# Debye temperature, mean nearest-neighbour distance and Poisson's ratio of crystals of space group Amm2

Using the unnamed code and r2SCAN, we calculated the Debye temperature, mean nearest-neighbour distance and Poisson's ratio of 8 crystals of space group Amm2, and the table that follows lists them for each crystal.

```
crystal,elastic Debye temperature (K),mean nearest-neighbour distance (Å),Poisson's ratio
W2SiGe3,512.0,2.64,0.1698
Ta2NbCN2,566.2,2.10,0.2572
Al2In2Sb3As,254.9,2.64,0.2704
GaIn3As2P2,294.9,2.50,0.2746
WMoO6,452.5,1.78,0.3004
MgZnSn4O10,464.6,2.01,0.3249
TiPN3,655.1,1.70,0.3445
Ti3SiN2,409.6,2.10,0.3999
```

There is a general tendency in the table for the mean nearest-neighbour distance to decrease as the Poisson's ratio increases. Not every pair follows the trend. Compare Ti3SiN2 and WMoO6: the Poisson's ratio is 0.3999 for Ti3SiN2 and 0.3004 for WMoO6, while the mean nearest-neighbour distance is 2.10 Å and 1.78 Å, so here the mean nearest-neighbour distance is larger for the crystal whose Poisson's ratio is higher.